The data set covers 16 crystals that contain antimony. Their mean nearest-neighbour distance and maximum zone-centre phonon frequency without LO shift are computed values, from LDA calculations run in the unnamed plane-wave code. Mean atomic mass depends only on the formula, so it is listed as given rather than computed.

| crystal | structure | mean nearest-neighbour distance (Å) | mean atomic mass (u) | max. phonon at Γ, no LO shift (cm⁻¹) |
|---|---|---|---|---|
| NiCuPdSb | Pmmm | 2.627 | 87.6 | 225.14 |
| PtSb2 | Pa-3 | 2.661 | 146.2 | 197.35 |
| Al2SbP3 | P3m1 | 2.388 | 44.8 | 456.69 |
| GaIn3SbP3 | R3m | 2.468 | 78.6 | 315.99 |
| Ga3InSbP3 | Pmm2 | 2.411 | 67.3 | 352.69 |
| InCo4Sn2Sb | I4/mmm | 2.493 | 88.7 | 245.09 |
| AlGa3SbAs3 | Pmm2 | 2.463 | 72.8 | 367.37 |
| NbSbO4 | Cmmm | 2.014 | 46.4 | 678.30 |
| K3Sb | Fm-3m | 3.546 | 59.8 | 122.36 |
| AlSb | zinc blende | 2.645 | 74.4 | 315.43 |
| Nb3Sb | Pm-3n | 2.678 | 100.1 | 248.71 |
| PbSbS2 | P6_3/mmc | 2.721 | 98.3 | 315.94 |
| Ga3BSbP3 | Pmm2 | 2.261 | 54.3 | 573.72 |
| Al6Sb3As2P | P3m1 | 2.490 | 59.0 | 426.48 |
| La2RuSbO6 | Fm-3m | 2.159 | 59.7 | 692.00 |
| Ga3InSb4 | R3m | 2.637 | 101.4 | 217.69 |

At 3.546 Å, the mean nearest-neighbour distance of K3Sb is the largest in the table, whereas that of NbSbO4, at 2.014 Å, is the smallest. On the whole, maximum zone-centre phonon frequency without LO shift and mean nearest-neighbour distance move in opposite directions: where the maximum zone-centre phonon frequency without LO shift is higher, the mean nearest-neighbour distance tends to be smaller. One counter-example is PbSbS2, whose maximum zone-centre phonon frequency without LO shift of 315.94 cm⁻¹ is higher than the 225.14 cm⁻¹ of NiCuPdSb. Even so, its mean nearest-neighbour distance is larger, at 2.721 Å compared with 2.627 Å. Nb3Sb is a further exception: its maximum zone-centre phonon frequency without LO shift of 248.71 cm⁻¹ is higher than the 217.69 cm⁻¹ of Ga3InSb4, yet its mean nearest-neighbour distance of 2.678 Å is larger than that of Ga3InSb4 (2.637 Å).